The maximum atomic spin moment and maximum gap near the Fermi level of the 7 point defects in crystals that contain zinc in the following table are calculated values, obtained with AM05 as implemented in SIESTA 5.4.2. The geometries were taken from an earlier relaxation with PBE.

| crystal | crystal structure | defect | max. spin moment of an atom (μB) | max. gap near the Fermi level (eV) |
|---|---|---|---|---|
| MgZnCdO3 | P3m1 | Mg vacancy, cell of 23 atoms | 0.49 | 0.7 |
| MgZn3O4 | Amm2 | Cu-doped, cell of 32 atoms | 0.54 | 0.7 |
| Zn3BeO4 | Cm | 16.7% Cu | 0.53 | 0.8 |
| ZnO | rock salt | Zn vacancy, cell of 31 atoms | 0.14 | 0.9 |
| MnZnS2 | Cm | Zn-on-Mn antisite, cell of 32 atoms | 4.37 | 1.2 |
| ZnSiO3 | C2/m | Si vacancy, cell of 29 atoms | 0.54 | 2.6 |
| MgZnCl4 | – | 25% Cu, sheet | 0.46 | 3.9 |

Of all the crystals in the table, the Zn-on-Mn antisite in MnZnS2 shows the largest maximum atomic spin moment (4.37 μB) and the Zn vacancy in ZnO the smallest (0.14 μB). The values give no clear sign that the maximum gap near the Fermi level depends on the maximum atomic spin moment here. Similar maximum atomic spin moments, 0.53 μB for Zn3BeO4 with 16.7% Cu and 0.54 μB for the Si vacancy in ZnSiO3, go here with distinctly different maximum gaps near the Fermi level, 0.8 eV and 2.6 eV.